A table of change in volume per atom and substitution energy for cadmium-doped crystals

To get a feel for how such data can be read, we start from a table of 16 cadmium-doped crystals. Their change in volume per atom and substitution energy were calculated with PET-MAD-S 1.6 in UPET.

```
crystal     crystal structure                                                                defect  change in volume (%)  substitution energy (eV)
MgGa3                P6_3/mmc                                            Cd-doped, cell of 24 atoms                   1.0                      0.74
In3SbAs2                   Cm                                            Cd-doped, cell of 24 atoms                  -0.5                      0.64
Mg2Sc                P6_3/mmc                                            Cd-doped, cell of 24 atoms                  -0.8                     -0.33
Ca2Mg3In                 R-3m                                            Cd-doped, cell of 24 atoms                  -1.1                     -0.39
Ag5HgSn2                   Pm                                            Cd-doped, cell of 32 atoms                  -0.9                     -0.39
In2Ag3Sn               P4/mmm                                            Cd-doped, cell of 24 atoms                  -0.7                     -0.09
AlGa3SbAs3               Amm2                                            Cd-doped, cell of 32 atoms                   1.0                      0.80
In2Au            antifluorite                                            Cd-doped, cell of 24 atoms                  -0.3                      0.09
AlCo                CsCl type                                            Cd-doped, cell of 32 atoms                   2.2                      2.78
In7Pd3                  Im-3m                                            Cd-doped, cell of 40 atoms                  -0.1                      0.19
Ti3AlC                  Pm-3m                                            Cd-doped, cell of 35 atoms                   0.4                      0.71
Ag3Pt              Cu3Au type                                            Cd-doped, cell of 32 atoms                   0.2                     -0.77
Al3Cu2                 I4/mmm                                            Cd-doped, cell of 25 atoms                   1.8                      0.65
LiHg3                P6_3/mmc  Cd-doped, +1.2% biaxial strain in the (0001) plane, cell of 24 atoms                   1.9                      0.99
GaInBi2O6                  R3                                            Cd-doped, cell of 30 atoms                  -2.3                     -0.20
Al4CuRh                  I422                                            Cd-doped, cell of 24 atoms                   1.8                      0.71
```

If we sort the table by substitution energy, Cd-doped AlCo comes out on top with 2.78 eV, and Cd-doped Ag3Pt sits at the bottom with -0.77 eV. The substitution energy and the change in volume per atom generally go up together here: where the substitution energy is higher, the change in volume per atom is usually larger too. We should not expect the rule to hold for every pair. For Cd-doped In2Ag3Sn and Cd-doped Ag3Pt, the substitution energy values are -0.09 eV and -0.77 eV, so Cd-doped In2Ag3Sn has the higher one, but the change in volume per atom values are -0.7 % and 0.2 %, and the change in volume per atom of Cd-doped In2Ag3Sn is smaller. Averaged over the 5 crystals that contain aluminium, the substitution energy is 1.13 eV. For all the other crystals, the average is 0.04 eV. The substitution energy of Cd-doped In3SbAs2 (0.64 eV) is almost equal to that of Cd-doped Al3Cu2 (0.65 eV), and yet their values of change in volume per atom are clearly apart: -0.5 % for Cd-doped In3SbAs2 and 1.8 % for Cd-doped Al3Cu2.